Calculated values of mean nearest-neighbour distance, band gap and density for crystals of space group R3m that contain sulfur

The table lists the mean nearest-neighbour distance, band gap and density of 14 crystals of space group R3m that contain sulfur, calculated with PBEsol in Quantum ESPRESSO 7.5. Unlike the other columns, the mean atomic mass was derived from the chemical formula rather than from the calculations.

\begin{tabular}{lrrrr}
\hline
crystal & mean nearest-neighbour distance (Å) & band gap (eV) & mean atomic mass (u) & density (g/cm³) \\
\hline
HgS & 2.5459 & 0.0 & 116.3 & 7.58 \\
Hg5Se2S3 & 2.5778 & 0.0 & 125.7 & 7.79 \\
MgZn3Se2S2 & 2.3729 & 1.5 & 55.3 & 4.26 \\
ZnIn4P4S & 2.4713 & 0.5 & 68.1 & 4.66 \\
MgHg3Se2S2 & 2.5634 & 0.0 & 106.0 & 6.66 \\
AlCdSbS & 2.4538 & 0.2 & 73.3 & 4.54 \\
ZnBe3Se2S2 & 2.1634 & 1.6 & 39.3 & 3.88 \\
YInSeS & 2.8370 & 0.5 & 78.7 & 5.01 \\
Cd3GeS4 & 2.5642 & 0.0 & 67.3 & 5.64 \\
CsS3Br & 2.5718 & 1.4 & 61.8 & 3.15 \\
ZnHgSeS & 2.4322 & 0.0 & 94.3 & 6.58 \\
NbAg3Te3S & 2.5232 & 0.9 & 103.9 & 5.84 \\
NbAg3TeS3 & 2.4327 & 1.4 & 80.0 & 4.94 \\
BaMgSO & 2.5456 & 2.5 & 52.4 & 4.44 \\
\hline
\end{tabular}

On the whole, the mean atomic mass and the density rose together: crystals whose mean atomic mass was higher mostly also had a higher density. Compared with Cd3GeS4, AlCdSbS had a higher mean atomic mass (73.3 u against 67.3 u) but a lower density (4.54 g/cm³ against 5.64 g/cm³), contrary to the trend. The volume per atom of AlCdSbS is 26.82 Å³, against 19.79 Å³ for Cd3GeS4. This larger volume makes AlCdSbS the less dense crystal even though its atoms are heavier.

Calculations with PBEsol generally underestimate band gaps relative to measurement.